Young's modulus, mean nearest-neighbour distance and longitudinal speed of sound of crystals that contain potassium

Here we have 10 crystals that contain potassium, and for each of them the Young's modulus, mean nearest-neighbour distance and longitudinal speed of sound as calculated with PET-OMAD-S. The calculations were run in UPET.

```
crystal                   Young's modulus (GPa)  mean nearest-neighbour distance (Å)  longitudinal speed of sound (km/s)
KLiO (I4/mmm)                                23                                 2.09                                4.81
CsKPtC2 (P2/m)                               42                                 2.16                                3.49
K2Te (antifluorite)                          17                                 3.50                                2.90
K2TaVO6 (Fm-3m)                             297                                 2.07                                7.75
KZnF3 (cubic perovskite)                     94                                 2.19                                5.58
KLiS (P4/nmm)                                45                                 2.73                                5.08
K2S (antifluorite)                           27                                 3.18                                4.25
KNaHgTe2 (P-4m2)                             16                                 3.07                                2.57
KIn6Cu4 (P-6m2)                              64                                 2.74                                3.47
KSnP (P6_3mc)                                44                                 2.81                                3.82
```

On the whole, crystals with a higher longitudinal speed of sound have a smaller mean nearest-neighbour distance, though there are exceptions. One exception is K2S compared with KIn6Cu4. Although the longitudinal speed of sound of K2S is higher, at 4.25 km/s against 3.47 km/s, its mean nearest-neighbour distance of 3.18 Å is larger than the 2.74 Å of KIn6Cu4. CsKPtC2 and KIn6Cu4 have nearly the same longitudinal speed of sound, 3.49 km/s and 3.47 km/s, yet their mean nearest-neighbour distances differ clearly: 2.16 Å against 2.74 Å. These results say nothing about whether every crystal here can be made, and some of them exist only on paper.